Minimum direct gap and electron affinity of single layers

For 14 single layers, we calculated the minimum direct gap and electron affinity using r2SCAN as implemented in VASP, and the results are collected here.

| crystal | minimum direct gap (eV) | electron affinity (eV) |
|---|---|---|
| HfTiSe4 | 0.25 | 5.385 |
| Sn3BiSb5Te12 | 0.91 | 4.218 |
| Ge3BiSb5Te12 | 1.01 | 4.165 |
| Ga3P2N | 1.68 | 3.387 |
| HgGeBr6 | 1.81 | 5.359 |
| GeSn2S6 | 1.90 | 5.326 |
| MgGeBr6 | 2.04 | 5.438 |
| Pt2SnS6 | 2.13 | 4.700 |
| CrCl3 | 2.70 | 4.933 |
| InBr | 2.93 | 2.454 |
| GeBr2 | 3.17 | 4.068 |
| InCl | 3.27 | 2.355 |
| SnPHO3 | 4.67 | 1.792 |
| Ge3Sb2O9 | 4.69 | 1.994 |

Crystals with a larger electron affinity tend to have a smaller minimum direct gap. An exception appears for MgGeBr6 and Sn3BiSb5Te12, where MgGeBr6 has the larger electron affinity (5.438 eV against 4.218 eV) but a larger minimum direct gap (2.04 eV against 0.91 eV). Likewise, CrCl3 combines a larger electron affinity than Ga3P2N (4.933 eV compared with 3.387 eV) with a minimum direct gap that is larger (2.70 eV compared with 1.68 eV).